A look at maximum shift of a host atom, outward shift of the neighbours and defect formation energy in copper vacancies

For 8 copper vacancies, the maximum shift of a host atom, outward shift of the neighbours and defect formation energy listed here come from calculations with MACE-MPA-0, carried out in MACE.

```
crystal       crystal structure                                                defect  max. shift of a host atom (Å)  mean outward shift of neighbours (Å)  defect formation energy (eV)
CoCu                       R-3m                          Cu vacancy, cell of 31 atoms                          0.050                                   0.0                          1.46
Co3CuN                    Pm-3m                          Cu vacancy, cell of 34 atoms                          0.018                                   0.0                          1.25
Al3CoCuIr                  P4mm                          Cu vacancy, cell of 23 atoms                          0.071                                   0.0                          0.47
Cu3SbTe4                  I-42m            Cu vacancy (site 1 of 2), cell of 39 atoms                          0.065                                  -0.1                          0.44
Ba2LaTlCu2O7               Pmm2                          Cu vacancy, cell of 25 atoms                          0.181                                   0.1                          1.01
CaCuO2                   P4/mmm                          Cu vacancy, cell of 31 atoms                          0.113                                   0.1                          1.00
AlCu3                      Pmmm  Cu vacancy (next to 4 Al and 8 Cu), cell of 31 atoms                          0.069                                   0.0                          0.73
SrCaCu2O4                P4/mmm                          Cu vacancy, cell of 31 atoms                          0.129                                   0.1                          1.03
```

At one end of the range stands the Cu vacancy in Ba2LaTlCu2O7, whose maximum shift of a host atom of 0.181 Å is the largest here. At the other end is the Cu vacancy in Co3CuN, with 0.018 Å. As a rule, crystals with a larger maximum shift of a host atom here also have a larger outward shift of the neighbours, though the pattern is not without exceptions. The Cu vacancy in Cu3SbTe4 and the Cu vacancy in Co3CuN go against the tendency: the Cu vacancy in Cu3SbTe4 has the larger maximum shift of a host atom of the two (0.065 Å against 0.018 Å), while its outward shift of the neighbours is smaller (-0.1 Å against 0.0 Å). Averaged over the 3 crystals that contain oxygen, the maximum shift of a host atom comes to 0.141 Å. The remaining crystals average 0.055 Å.